# Minimum direct gaps: crystals that contain bismuth

This table holds calculated minimum direct gaps for 15 crystals that contain bismuth. The method is HSE06, and the program is VASP. Structure relaxation was done separately, with r2SCAN+D3(BJ). The mean atomic mass is not a calculated result. It follows from the formula.

\begin{tabular}{lrr}
\hline
crystal & minimum direct gap (eV) & mean atomic mass (u) \\
\hline
BiSbTe3 (R3m) & 0.6 & 142.71 \\
BiSbTe3 (C2/m) & 0.6 & 142.71 \\
Tl2Pt4Bi3I3 (Cm) & 0.8 & 183.06 \\
Bi6Te7Se2 (C2/m) & 0.9 & 153.67 \\
CuBiSeCl2 (Cmcm) & 1.7 & 84.48 \\
Bi3SbTe3Se3 (Cm) & 0.5 & 136.84 \\
Bi4Te3S3 (R3m) & 0.7 & 131.49 \\
CuBiTeCl2 (Cmcm) & 2.1 & 94.21 \\
Bi2SeO5 (Aem2) & 4.0 & 72.12 \\
Bi3SbTe6 (Pm) & 0.7 & 151.43 \\
BiSbSe3 (C2/m) & 1.0 & 113.53 \\
CuBiCl2O (Cmcm) & 1.6 & 71.89 \\
BiSbS3 (C2/m) & 1.7 & 85.38 \\
BiSCl (Pnma) & 2.7 & 92.16 \\
LiBiSCl2 (Cmcm) & 3.2 & 63.78 \\
\hline
\end{tabular}

- The minimum direct gap ranges from 0.5 eV for Bi3SbTe3Se3 up to 4.0 eV for Bi2SeO5.
- Crystals with a higher mean atomic mass mostly have a smaller minimum direct gap.
- Bi3SbTe3Se3 and Tl2Pt4Bi3I3 are one counterexample. The mean atomic mass of Tl2Pt4Bi3I3 (183.06 u) is higher than that of Bi3SbTe3Se3 (136.84 u), but the minimum direct gap of Tl2Pt4Bi3I3 (0.8 eV) is larger than that of Bi3SbTe3Se3 (0.5 eV).
- Bi2SeO5 (mean atomic mass 72.12 u) and CuBiCl2O (mean atomic mass 71.89 u) are nearly level in mean atomic mass. In minimum direct gap they differ clearly, 4.0 eV against 1.6 eV.
- BiSbS3 1.7 eV, BiSbSe3 1.0 eV, BiSbTe3 (C2/m) 0.6 eV. Going down the group, the minimum direct gap falls at each step.
- The 7 crystals that contain tellurium have a mean minimum direct gap of 0.9 eV. The others average 2.1 eV.

A calculation of this kind does not settle whether each crystal can be made. Several may exist only on paper.